Band gaps computed for crystals of three elements

The band gaps given here for 9 crystals of three elements are results of PBE0 calculations carried out with Quantum ESPRESSO. Prior to these calculations, the structures had been relaxed with PBE+D3(BJ). Mean atomic masses are taken from the chemical formula and are not results of the calculations.

```
crystal  structure  mean atomic mass (u)  band gap (eV)
Rb5PH2      P4/mmm                 57.54            1.5
Rb5PBr2     P4/mmm                 77.27            1.6
ScAgBr4       P2/m                 78.74            3.3
KNbCl6       F-43m                 43.09            3.9
KNbCl6       I-4m2                 43.09            3.9
KNbCl6        P2_1                 43.09            4.0
AlB3N4       P-6m2                 14.43            4.5
MgCdCl4       C2/m                 46.42            5.9
CaH2O2       P-3m1                 14.82            6.8
```

A band gap of 6.8 eV is calculated for CaH2O2, the largest value in the table. The smallest, 1.5 eV, belongs to Rb5PH2. The band gap mostly decreases as the mean atomic mass increases. ScAgBr4 does not follow this tendency. Compared with Rb5PH2, it has the higher mean atomic mass (78.74 u against 57.54 u), but the larger band gap (3.3 eV against 1.5 eV).